For 6 crystals of space group P4_2/mmc, the table gives the volume per atom and density. These are calculated values, obtained with WC in SIESTA 5.4.2. Note the difference in origin: the mean atomic mass follows from the formula, while the other values were calculated.

```
crystal   mean atomic mass (u)  volume per atom (Å³)  density (g/cm³)
CsRbSCl6                 51.46                  27.6             3.10
TiH                      24.44                   9.7             4.19
PtTe                    161.34                  26.5            10.12
CuO                      39.77                  10.7             6.15
NiO                      37.35                   9.6             6.48
PtS                     113.57                  18.5            10.20
```

If we compare two crystals, the one with the higher mean atomic mass will in most cases also have the larger volume per atom. One exception: PtTe has a higher mean atomic mass than CsRbSCl6 (161.34 u against 51.46 u), while its volume per atom is smaller (26.5 Å³ against 27.6 Å³). Of all the crystals in the table, CsRbSCl6 has the largest volume per atom, 27.6 Å³, and NiO the smallest, 9.6 Å³.